For 19 crystals that contain carbon, we calculated the densities of states near the Fermi level. The calculations used LAK and were carried out in VASP 6.6.1. The atomic positions and cells come from an earlier relaxation with r2SCAN. The calculations did not produce the mean atomic mass. It follows from the formula of each crystal. Computing a crystal's properties does not show that it can be made. Several of these crystals exist only on paper.

```json
[
  {"crystal": "Hf4CN (Cmmm)", "DOS within 0.2 eV of the Fermi level (states/eV per atom)": 0.381, "mean atomic mass (u)": 123},
  {"crystal": "Ta4SnPbC4 (P3m1)", "DOS within 0.2 eV of the Fermi level (states/eV per atom)": 0.175, "mean atomic mass (u)": 110},
  {"crystal": "Ta4GeSnC4 (P3m1)", "DOS within 0.2 eV of the Fermi level (states/eV per atom)": 0.259, "mean atomic mass (u)": 96},
  {"crystal": "Hf2Ta3C5 (I4/mmm)", "DOS within 0.2 eV of the Fermi level (states/eV per atom)": 0.246, "mean atomic mass (u)": 96},
  {"crystal": "Hf4TiC5 (Immm)", "DOS within 0.2 eV of the Fermi level (states/eV per atom)": 0.112, "mean atomic mass (u)": 82},
  {"crystal": "TaNbC2 (Pmm2)", "DOS within 0.2 eV of the Fermi level (states/eV per atom)": 0.788, "mean atomic mass (u)": 74},
  {"crystal": "TiTa2C3 (P-3m1)", "DOS within 0.2 eV of the Fermi level (states/eV per atom)": 0.286, "mean atomic mass (u)": 74},
  {"crystal": "SiSn2C (Cm)", "DOS within 0.2 eV of the Fermi level (states/eV per atom)": 0.283, "mean atomic mass (u)": 69},
  {"crystal": "TiTa2Mo2C5 (I4/mmm)", "DOS within 0.2 eV of the Fermi level (states/eV per atom)": 0.398, "mean atomic mass (u)": 66},
  {"crystal": "Zr3TaC4 (Pm-3m)", "DOS within 0.2 eV of the Fermi level (states/eV per atom)": 0.166, "mean atomic mass (u)": 63},
  {"crystal": "SnGeSiC (Pmm2)", "DOS within 0.2 eV of the Fermi level (states/eV per atom)": 0.260, "mean atomic mass (u)": 58},
  {"crystal": "Nb2AlC (R-3m)", "DOS within 0.2 eV of the Fermi level (states/eV per atom)": 0.561, "mean atomic mass (u)": 56},
  {"crystal": "Zr2SiC (Pmmn)", "DOS within 0.2 eV of the Fermi level (states/eV per atom)": 0.209, "mean atomic mass (u)": 56},
  {"crystal": "Zr5C2N3 (C2/m)", "DOS within 0.2 eV of the Fermi level (states/eV per atom)": 0.261, "mean atomic mass (u)": 52},
  {"crystal": "Zr3NbC4 (Pm-3m)", "DOS within 0.2 eV of the Fermi level (states/eV per atom)": 0.186, "mean atomic mass (u)": 52},
  {"crystal": "TiMoSiC (R3m)", "DOS within 0.2 eV of the Fermi level (states/eV per atom)": 0.713, "mean atomic mass (u)": 46},
  {"crystal": "TiMoCN (R3m)", "DOS within 0.2 eV of the Fermi level (states/eV per atom)": 0.362, "mean atomic mass (u)": 42},
  {"crystal": "V3CN2 (Amm2)", "DOS within 0.2 eV of the Fermi level (states/eV per atom)": 0.251, "mean atomic mass (u)": 32},
  {"crystal": "NbSi2C3 (I-4m2)", "DOS within 0.2 eV of the Fermi level (states/eV per atom)": 0.458, "mean atomic mass (u)": 31}
]
```

Of all the crystals here, TaNbC2 has the highest density of states near the Fermi level, at 0.788 states/eV per atom. Hf4TiC5 has the lowest, at 0.112 states/eV per atom. There is no clear link between the density of states near the Fermi level and the mean atomic mass in these crystals. Split the table in two. The 4 crystals that contain niobium average 0.498 states/eV per atom in density of states near the Fermi level, and the remaining ones average 0.291 states/eV per atom.